Crystals of space group C2 that contain sulfur: lattice parameter b and mean nearest-neighbour distance

The lattice parameter b and mean nearest-neighbour distance listed here for 8 crystals of space group C2 that contain sulfur are calculated values (r2SCAN+D3(BJ), VASP). The mean atomic mass is taken from the formula, not computed.

<table>
<tr><th>crystal</th><th>b (Å)</th><th>mean atomic mass (u)</th><th>mean nearest-neighbour distance (Å)</th></tr>
<tr><td>K2Hg3Si2S8</td><td>8.16</td><td>66.2</td><td>2.3242</td></tr>
<tr><td>K2Hg3Ge2S8</td><td>8.22</td><td>72.1</td><td>2.3866</td></tr>
<tr><td>K2Hg3Sn2S8</td><td>8.37</td><td>78.3</td><td>2.4973</td></tr>
<tr><td>Zr3Te2Se2S2</td><td>11.44</td><td>83.4</td><td>2.6589</td></tr>
<tr><td>K2Hg3Pb2S8</td><td>8.41</td><td>90.1</td><td>2.5305</td></tr>
<tr><td>Zr2HfTe2Se2S2</td><td>11.40</td><td>93.1</td><td>2.6443</td></tr>
<tr><td>Pt2SnSe4S2</td><td>11.05</td><td>98.8</td><td>2.4665</td></tr>
<tr><td>Hf3Te2Se2S2</td><td>11.32</td><td>112.5</td><td>2.6302</td></tr>
</table>

In this table, a larger lattice parameter b usually comes with a larger mean nearest-neighbour distance. An exception: Pt2SnSe4S2 has a larger lattice parameter b than K2Hg3Sn2S8 (11.05 Å against 8.37 Å), yet its mean nearest-neighbour distance is smaller (2.4665 Å against 2.4973 Å). In the series K2Hg3Si2S8 8.16 Å, K2Hg3Ge2S8 8.22 Å, K2Hg3Sn2S8 8.37 Å, K2Hg3Pb2S8 8.41 Å, where one element moves down its group, the lattice parameter b rises at each step.